Effective electron mass and band gap across a set of crystals of space group P2/m

The workflow computed effective electron mass and band gap for 7 crystals of space group P2/m. It used PBE as the method and GPAW 26.7.0 as the program. The results are collected in the following table. The crystal structures were relaxed beforehand with PBEsol. The mean atomic mass is not a calculated result. It follows directly from the chemical formula.

| crystal | electron mass (mₑ) | band gap (eV) | mean atomic mass (u) |
|---|---|---|---|
| GaInCu2O4 | 0.46 | 0.5 | 46.95 |
| FeRuS4 | 0.62 | 0.8 | 47.53 |
| TaSbO5 | 0.30 | 0.9 | 54.67 |
| Sc3Ga2InN6 | 0.33 | 1.2 | 39.43 |
| Sc3GaIn2N6 | 0.51 | 1.4 | 43.19 |
| ScInCu2O4 | 0.65 | 1.4 | 43.86 |
| NaLi2F3 | 0.73 | 7.7 | 15.64 |

Of all crystals in the table, NaLi2F3 has the largest band gap, with 7.7 eV. GaInCu2O4 has the smallest, with 0.5 eV. As a rule, the band gap is smaller in crystals whose mean atomic mass is higher. Compare TaSbO5 with GaInCu2O4. The mean atomic mass is 54.67 u for TaSbO5 and 46.95 u for GaInCu2O4, so it is higher for TaSbO5. The band gap is 0.9 eV for TaSbO5 and 0.5 eV for GaInCu2O4, which is larger for TaSbO5.